## Calculated density of states near the Fermi level and work function for films with (110) faces

The table lists 8 films with (110) faces. For each, it gives the density of states near the Fermi level and work function. All values were calculated with WC in PySCF. The crystal structures were relaxed beforehand with PBE.

```
crystal       crystal structure                     film  DOS within 0.2 eV of the Fermi level (states/eV per atom)  work function (eV)
CuAu(110)                P4/mmm                    6.1 Å                                                       0.34               5.107
Li2CuGe(110)              F-43m                    8.5 Å                                                       0.38               4.027
AlPt(110)             CsCl type                   10.9 Å                                                       0.40               4.949
NbAu(110)                     –   9 Å, Au at the surface                                                       0.88               4.725
K(110)                      bcc                   14.9 Å                                                       0.90               2.370
KPb2(110)                     –  11 Å, Pb at the surface                                                       1.37               4.367
TaNb3(110)                Fm-3m                    7.0 Å                                                       1.39               4.990
Nb(110)                     bcc                   14.0 Å                                                       1.42               4.921
```

There is no clear trend between the work function and the density of states near the Fermi level. High and low values are mixed. The mean density of states near the Fermi level is 1.23 states/eV per atom for the 3 crystals that contain niobium. It is 0.68 states/eV per atom for the remaining ones. Compare AlPt(110) with TaNb3(110). The work function is almost equal, 4.949 eV against 4.990 eV. The density of states near the Fermi level is not: 0.40 states/eV per atom against 1.39 states/eV per atom. The top value of the density of states near the Fermi level belongs to Nb(110): 1.42 states/eV per atom. The bottom value belongs to CuAu(110): 0.34 states/eV per atom.